### Calculated change in volume per atom and distance to the site's neighbours of point defects in crystals that contain cadmium

Calculations with PBEsol in VASP give the change in volume per atom and distance to the site's neighbours for each of the 8 point defects in crystals that contain cadmium in the table.

```
crystal    crystal structure                      defect  change in volume (%)  mean distance to neighbours (Å)
Zn3Cd2S5                 R3m   B-doped, cell of 30 atoms                  -1.8                             1.99
CdO                rock salt                    12.5% Cr                  -2.6                             2.08
MgZn2CdO4                R3m                     6.25% P                   2.7                             2.36
ZnCd4Te5                 R3m  Br-doped, cell of 30 atoms                   0.5                             2.84
Al2CdS4               spinel  Si-doped, cell of 28 atoms                   0.0                             2.43
CdAs2                 I4_122                    6.25% Se                   0.9                             2.67
CdSnO3                   R32  Ag-doped, cell of 30 atoms                  -0.2                             2.32
MgCd2S3               Pmn2_1                    16.7% Sb                   4.3                             2.79
```

As a tendency, a larger distance to the site's neighbours goes with a larger change in volume per atom. A few crystals may depart from it. Not every pair follows the tendency. Br-doped ZnCd4Te5 has the larger distance to the site's neighbours (2.84 Å, compared with 2.36 Å for MgZn2CdO4 with 6.25% P), yet its change in volume per atom is smaller (0.5 %, compared with 2.7 %).